# Band gaps for a set of crystals that contain aluminium

Calculations with PBE+D3(BJ) in CP2K gave the band gaps of 10 crystals that contain aluminium, which are listed in the table. All crystal structures came from an earlier relaxation with PBEsol. Unlike the other columns, the mean atomic mass came directly from the formula of each crystal.

```
crystal             band gap (eV)  mean atomic mass (u)
AlBN2 (P3m1)                  4.2                 16.45
Al2Ga2PN3 (Pm)                0.3                 33.30
Al2GaInO6 (R3)                3.1                 33.45
Al4GaAsP4 (I-4)               1.6                 37.65
Al2AsP (P3m1)                 1.3                 39.96
AlGa3In2N6 (P31m)             1.3                 45.82
Al2SbP (P3m1)                 0.4                 51.67
BaAlGeH (P3m1)                0.7                 59.49
Al2BiP (P3m1)                 0.0                 73.48
AlInAg2Se4 (I-42m)            0.2                 84.18
```

The band gap was largest for AlBN2 and smallest for Al2BiP, with values of 4.2 eV and 0.0 eV. Where the band gap was larger, the mean atomic mass was mostly lower.

Not every pair followed it. AlGa3In2N6 had a larger band gap than Al2Ga2PN3 (1.3 eV against 0.3 eV), but a mean atomic mass of 45.82 u, which was higher than the 33.30 u of Al2Ga2PN3. For the series Al2AsP 1.3 eV, Al2SbP 0.4 eV, Al2BiP 0.0 eV, where one element was replaced by the next heavier one in its group each time, the band gap fell throughout.